For 11 crystals with the zinc-blende structure the table gives lattice parameter a and density. The numbers were calculated with RPBE+D3(BJ), run in GPAW 26.7.0. Unlike the other columns, the mean atomic mass is fixed by the formula rather than calculated.

\begin{tabular}{lrrr}
\hline
crystal & a (Å) & mean atomic mass (u) & density (g/cm³) \\
\hline
GaP & 5.35 & 50 & 4.359 \\
CdS & 5.71 & 72 & 5.159 \\
BP & 4.40 & 21 & 3.264 \\
BAs & 4.63 & 43 & 5.745 \\
ZnSe & 5.51 & 72 & 5.737 \\
HgS & 5.78 & 116 & 7.995 \\
GaSb & 5.91 & 96 & 6.162 \\
CdTe & 6.26 & 120 & 6.493 \\
GaAs & 5.53 & 72 & 5.668 \\
GaF & 5.78 & 44 & 3.045 \\
InAs & 5.89 & 95 & 6.166 \\
\hline
\end{tabular}

Sort by mean atomic mass and the lattice parameter a mostly climbs along, though a few crystals step out of line. ZnSe breaks this: its mean atomic mass is higher than that of GaF, 72 u against 44 u, yet its lattice parameter a is smaller, 5.51 Å against 5.78 Å.

Here only one element changes, down a group, and the lattice parameter a rises every time: GaP 5.35 Å, GaAs 5.53 Å, GaSb 5.91 Å. The lattice parameter a spans from BP, at 4.40 Å, to CdTe, at 6.26 Å.